**Crystals that contain zinc: band gap and density**

The table lists the band gap and density of 11 crystals that contain zinc. The values were calculated with PBEsol in CP2K 2026.2. Calculations of this kind do not show whether all of these crystals can be made. Some of them exist only on paper.

```
crystal      structure  band gap (eV)  density (g/cm³)
ZnCd3TeSe2S         Cm            0.4             5.39
Ca2ZnO3           Immm            2.7             4.33
MnZn         CsCl type            0.0             7.66
ZnIn2SiO6        P-6m2            0.0             5.90
ZnHg2Pd           Pmm2            0.0            13.48
ZnCl2             Pnnm            3.1             3.68
Zn7CdTe2S6        P3m1            0.0             4.75
Zn5TeSe4         I-4m2            0.8             5.35
YZn          CsCl type            0.0             5.85
ZnIn2S4           Aem2            1.3             4.28
Zn2CdHgS4         P3m1            0.6             5.32
```

The table shows a tendency. The larger the band gap, the lower the density, in most cases. Compare ZnCd3TeSe2S and Zn7CdTe2S6. The band gap is 0.4 eV for ZnCd3TeSe2S and 0.0 eV for Zn7CdTe2S6. The density is 5.39 g/cm³ for ZnCd3TeSe2S and 4.75 g/cm³ for Zn7CdTe2S6. So ZnCd3TeSe2S has the larger band gap but the higher density.